# Computed values of maximum atomic spin moment, density of states near the Fermi level and distance to the site's neighbours for niobium-doped crystals

The following table holds calculated maximum atomic spin moment, density of states near the Fermi level and distance to the site's neighbours for 7 niobium-doped crystals. The calculations used PBEsol and were run in the unnamed plane-wave code.

```
crystal  crystal structure                      defect  max. spin moment of an atom (μB)  DOS within 0.4 eV of the Fermi level (states/eV per atom)  mean distance to neighbours (Å)
VO2                   Pnma  Nb-doped, cell of 24 atoms                              1.06                                                        0.5                           1.9933
ZrTiF6               Fm-3m  Nb-doped, cell of 32 atoms                              1.17                                                        0.5                           2.0384
Fe2MoB4               Immm  Nb-doped, cell of 35 atoms                              0.74                                                        0.5                           2.3777
Ni                     fcc  Nb-doped, cell of 27 atoms                              0.62                                                        1.4                           2.4906
Co3Mo             P6_3/mmc  Nb-doped, cell of 24 atoms                              0.31                                                        0.9                           2.5429
Co3W              P6_3/mmc  Nb-doped, cell of 24 atoms                              0.31                                                        0.8                           2.5447
Co3Rh           Cu3Au type  Nb-doped, cell of 32 atoms                              1.63                                                        1.3                           2.5482
```

The distance to the site's neighbours and the density of states near the Fermi level mostly rise together: crystals with a larger distance to the site's neighbours usually show a higher density of states near the Fermi level. The tendency does not hold for Nb-doped Co3W and Nb-doped Ni. Although Nb-doped Co3W has a larger distance to the site's neighbours (2.5447 Å, compared with 2.4906 Å), its density of states near the Fermi level is lower: 0.8 states/eV per atom against 1.4 states/eV per atom. A nearly equal distance to the site's neighbours, 2.5447 Å for Nb-doped Co3W and 2.5482 Å for Nb-doped Co3Rh, does not mean a similar density of states near the Fermi level. The values are 0.8 states/eV per atom and 1.3 states/eV per atom. With 2.5482 Å, Nb-doped Co3Rh has the largest distance to the site's neighbours of all, while the distance to the site's neighbours of Nb-doped VO2, 1.9933 Å, is the smallest in the table. The mean distance to the site's neighbours is 2.5453 Å for the 3 crystals that contain cobalt and 2.2250 Å for the others.